Calculated maximum gap near the Fermi level and maximum atomic spin moment of point defects in crystals that contain beryllium

Maximum gap near the Fermi level and maximum atomic spin moment, calculated with HSE06 in VASP, for 11 point defects in crystals that contain beryllium. Values are below. Geometry came from an earlier relaxation with r2SCAN, not with the method used here.

```
crystal     crystal structure                                      defect  max. gap near the Fermi level (eV)  max. spin moment of an atom (μB)
CaBe2As2                P-3m1                As vacancy, cell of 44 atoms                                1.13                              0.07
BeCd3S4                 P-43m                  Sb-doped, cell of 32 atoms                                1.21                              0.39
BeAg2SiS4                 I-4                  Sb-doped, cell of 40 atoms                                1.23                              0.14
NaBeAs               P6_3/mmc                  Fe-doped, cell of 24 atoms                                1.31                              3.39
BeCd3SeS3                 R3m                  As-doped, cell of 32 atoms                                1.45                              0.28
MgBe4Se4S                Imm2                  Sb-doped, cell of 50 atoms                                1.75                              0.32
BeS               zinc blende                  Bi-doped, cell of 54 atoms                                1.89                              0.34
Be3Cd3SeS5               P3m1  Be vacancy (site 3 of 3), cell of 35 atoms                                2.08                              0.44
BeSe              zinc blende                  Ag-doped, cell of 54 atoms                                2.67                              0.15
BeO                  wurtzite                   P-doped, cell of 72 atoms                                5.26                              0.35
BeSiN2                 Pna2_1                  In-doped, cell of 32 atoms                                5.58                              0.33
```

Maximum gap near the Fermi level shows no clear dependence on maximum atomic spin moment in these rows.